**Data brief: lattice parameter a, longitudinal speed of sound and Poisson's ratio of crystals of space group Pmm2 that contain nitrogen**

Each row is one of 9 crystals of space group Pmm2 that contain nitrogen. The columns give lattice parameter a, longitudinal speed of sound and Poisson's ratio. Every value was calculated with SevenNet-0, using SevenNet 0.13.0. Whether each crystal can be made is not shown here. Some are purely hypothetical.

| crystal | a (Å) | longitudinal speed of sound (km/s) | Poisson's ratio |
|---|---|---|---|
| WMoSiN | 2.880 | 5.7 | 0.41 |
| ZrHfMo2N4 | 3.087 | 6.6 | 0.36 |
| HfTiMo2N4 | 3.027 | 6.6 | 0.36 |
| TiMoN2 | 2.779 | 8.7 | 0.36 |
| HfMoN2 | 2.857 | 6.5 | 0.35 |
| ZrMoN2 | 2.881 | 7.5 | 0.34 |
| NbVN2 | 2.811 | 8.0 | 0.34 |
| AlGaPN | 3.386 | 6.0 | 0.32 |
| GaIn7N8 | 3.529 | 5.3 | 0.31 |

The largest lattice parameter a belongs to GaIn7N8, at 3.529 Å. The smallest belongs to TiMoN2, at 2.779 Å. The lattice parameter a and the longitudinal speed of sound tend to move in opposite directions. Crystals with a larger lattice parameter a mostly have a lower longitudinal speed of sound. ZrHfMo2N4 goes against this trend. Its lattice parameter a is larger than that of WMoSiN, 3.087 Å against 2.880 Å. Yet its longitudinal speed of sound is higher, 6.6 km/s against 5.7 km/s. One more case is ZrMoN2 against HfMoN2. For lattice parameter a, ZrMoN2 has 2.881 Å and HfMoN2 has 2.857 Å. For longitudinal speed of sound, ZrMoN2 has 7.5 km/s and HfMoN2 has 6.5 km/s. ZrMoN2 thus combines the larger lattice parameter a with the higher longitudinal speed of sound. By lattice parameter a, WMoSiN and ZrMoN2 are almost equal, at 2.880 Å and 2.881 Å. By longitudinal speed of sound, they are not, at 5.7 km/s and 7.5 km/s. A mean lattice parameter a of 2.918 Å holds for the 6 crystals that contain molybdenum. The remaining ones average 3.242 Å. One element steps down its group in the series TiMoN2 2.779 Å, ZrMoN2 2.881 Å, HfMoN2 2.857 Å. The lattice parameter a follows no single direction.